### Table of distance to the site's neighbours and change in volume per atom for tantalum-doped crystals

For 14 tantalum-doped crystals the distance to the site's neighbours and change in volume per atom were computed with r2SCAN, using the unnamed plane-wave code, and the results are listed below.

```
crystal  crystal structure                      defect  mean distance to neighbours (Å)  change in volume (%)
BaZrO3              I4/mcm  Ta-doped, cell of 40 atoms                           2.0213                -0.927
Hf5Ge3            P6_3/mcm  Ta-doped, cell of 32 atoms                           3.1820                -0.661
HfRh3           Cu3Au type  Ta-doped, cell of 32 atoms                           2.7334                -0.535
BaNb4O6             P4/mmm  Ta-doped, cell of 33 atoms                           2.0694                -0.091
HfTiO4              Pmc2_1  Ta-doped, cell of 24 atoms                           1.9194                -0.032
SrMoO4              I4_1/a  Ta-doped, cell of 24 atoms                           1.8615                 0.235
Al5Mo                 R-3c  Ta-doped, cell of 48 atoms                           2.7950                 0.566
InN               wurtzite  Ta-doped, cell of 36 atoms                           1.9660                 0.612
Ir                     fcc  Ta-doped, cell of 27 atoms                           2.7034                 0.723
V3Pt                 Pm-3n  Ta-doped, cell of 32 atoms                           2.8263                 1.183
CaTiO3                Pnma  Ta-doped, cell of 40 atoms                           1.9746                 1.339
SnO2                  Pa-3  Ta-doped, cell of 24 atoms                           2.0178                 1.341
ReO3             ReO3 type  Ta-doped, cell of 32 atoms                           1.9360                 1.446
ZnTe           zinc blende  Ta-doped, cell of 32 atoms                           2.7332                 1.705
```

The change in volume per atom does not say much about the distance to the site's neighbours here. The two do not follow any clear pattern. The 3 crystals that contain hafnium have a mean change in volume per atom of -0.409 %, while the rest average 0.739 %.